The table below lists the minimum direct gap and density of 9 crystals of space group P4/mmm that contain nitrogen, all calculated with PBEsol in VASP.

```
crystal   minimum direct gap (eV)  density (g/cm³)
RbN3                        3.704             2.76
Ca6TeCN2                    0.278             3.32
Ca3BN3                      0.490             2.87
Al7GaN8                     3.253             4.57
ScAlN2                      0.576             4.17
Al7InN8                     3.600             4.82
Li4BN2Cl                    2.599             1.24
MgScNO                      0.755             3.93
GaAlN2                      2.200             5.83
```

The density is highest for GaAlN2, at 5.83 g/cm³, and lowest for Li4BN2Cl, at 1.24 g/cm³. The minimum direct gap does not follow the density in any clear way in this set. The 4 crystals that contain aluminium have a mean density of 4.85 g/cm³, against 2.82 g/cm³ for the rest.